**Calculated density and mean nearest-neighbour distance for crystals of two elements**

The table gives density and mean nearest-neighbour distance of 17 crystals of two elements. These are calculated values, obtained with LDA in GPAW. The mean atomic mass is not a calculated result. It follows from the formula.

```
crystal               density (g/cm³)  mean nearest-neighbour distance (Å)  mean atomic mass (u)
MgF2 (rutile)                     3.3                                 1.95                    21
GaN (wurtzite)                    6.0                                 1.95                    42
GeC (wurtzite)                    6.0                                 1.96                    42
FeO (rock salt)                   6.5                                 2.09                    36
CoP2 (Pa-3)                       5.3                                 2.21                    40
RuSi2 (P4/mmm)                    6.2                                 2.36                    52
TaP (rock salt)                  11.4                                 2.49                   106
Co3Pt (Cu3Au type)               13.6                                 2.53                    93
NiSb (NiAs type)                  9.2                                 2.54                    90
Ag2Cl3 (R-3c)                     5.1                                 2.55                    64
Ag2S (antifluorite)               7.6                                 2.60                    83
TaSi (CsCl type)                 11.6                                 2.69                   105
In2Rh (antifluorite)              9.2                                 2.70                   111
MgGa5 (P-6m2)                     5.8                                 2.80                    62
HfPt (CsCl type)                 17.8                                 2.83                   187
Mg3Sb2 (C2/m)                     4.2                                 2.84                    63
CaIn3 (Cu3Au type)                6.8                                 3.22                    96
```

With 2.80 Å and 2.83 Å, MgGa5 and HfPt match in mean nearest-neighbour distance. In mean atomic mass they differ, at 62 u and 187 u. In most cases, a larger mean nearest-neighbour distance goes with a higher mean atomic mass.

An exception: MgGa5 has a larger mean nearest-neighbour distance than TaP (2.80 Å, 2.49 Å), but a lower mean atomic mass (62 u, 106 u). The same kind of exception occurs for Mg3Sb2 and Co3Pt. Mg3Sb2 has the larger mean nearest-neighbour distance, 2.84 Å compared with 2.53 Å. Its mean atomic mass, however, is lower, 63 u compared with 93 u.